Crystals of three elements: effective electron mass and band gap

This table contains calculated values of the effective electron mass and band gap for 7 crystals of three elements. The calculations were made with PBEsol in CP2K 2026.2. Structures relaxed beforehand with PBE were used. Mean atomic masses are taken from the chemical formula and are not results of the calculations.

```
crystal          electron mass (mₑ)  band gap (eV)  mean atomic mass (u)
Li6TeO6 (R-3)                   0.7           2.95                 20.40
Sc3AlO6 (R3)                    2.3           4.31                 25.78
NbAsO4 (Pnna)                   1.0           2.34                 38.64
LuSc3O6 (R3)                    1.8           4.17                 40.58
Zr5SnN8 (R-3m)                  0.4           1.07                 49.06
Zn4CdS5 (I-4m2)                 0.1           1.48                 53.42
HfTiS4 (Pc)                     0.8           0.31                 59.10
```

The mean atomic mass mostly decreases as the band gap increases. An exception is Sc3AlO6: its band gap is larger than that of Li6TeO6 (4.31 eV against 2.95 eV), yet its mean atomic mass is higher (25.78 u against 20.40 u). The band gap ranges from 0.31 eV for HfTiS4 to 4.31 eV for Sc3AlO6.

It should be kept in mind that PBEsol usually gives band gaps below the measured values.